The following table gives calculated values of the change in volume per atom and maximum gap near the Fermi level for 6 point defects in crystals that contain zinc. All calculations were carried out with TPSS in VASP.

```
crystal   crystal structure                                          defect  change in volume (%)  max. gap near the Fermi level (eV)
ZnTe               wurtzite  25% Ga, +1% biaxial strain in the (0001) plane                 2.438                               0.338
MgZn7O8                P3m1                      In-doped, cell of 48 atoms                 1.692                               0.502
ZnSe                  I-4m2   25% In, −1% biaxial strain in the (001) plane                 8.591                               0.571
Mg2Zn3O5                R3m                       F-doped, cell of 30 atoms                 1.994                               1.080
K6ZnS4               P6_3mc                                        12.5% As                 2.303                               1.481
MgZnO2                 C2/m                      In-doped, cell of 36 atoms                 3.337                               1.867
```

The change in volume per atom and the maximum gap near the Fermi level did not show any clear connection here. The largest maximum gap near the Fermi level in the table was that of In-doped MgZnO2, 1.867 eV, and the smallest was that of ZnTe with 25% Ga, 0.338 eV.